Below are 13 crystals that contain cadmium with their minimum optical phonon frequency and Poisson's ratio. All values are calculated, with PBEsol in VASP 6.6.1.

\begin{tabular}{lrrr}
\hline
crystal & structure & min. optical phonon at Γ (cm⁻¹) & Poisson's ratio \\
\hline
Cd5HgTe4Se2 & P3m1 & 18.0 & 0.360 \\
Ga2CdO4 & I-4 & 104.6 & 0.356 \\
InCd2CuSe4 & I-42m & 46.7 & 0.354 \\
Zn3Cd3Se5S & P3m1 & 18.4 & 0.348 \\
Sc2CdSe4 & I-4 & 47.7 & 0.341 \\
ZnCd3Te4 & P-4m2 & 34.5 & 0.336 \\
Zn2CdSe2S & I-4m2 & 49.5 & 0.336 \\
KLiCdTe2 & I-4m2 & 58.1 & 0.328 \\
Zn3CdTe3Se & P3m1 & 26.5 & 0.319 \\
MnCd2 & P4/mmm & 52.1 & 0.297 \\
Cs3CdCl5 & I4/mcm & 12.4 & 0.266 \\
Be5CdSe6 & P3m1 & 33.4 & 0.263 \\
RbCdP & P4/nmm & 71.5 & 0.246 \\
\hline
\end{tabular}

The Poisson's ratio of Cd5HgTe4Se2, 0.360, is the highest in the table, and that of RbCdP, 0.246, is the lowest. There is no clear tendency linking the minimum optical phonon frequency with the Poisson's ratio among these crystals.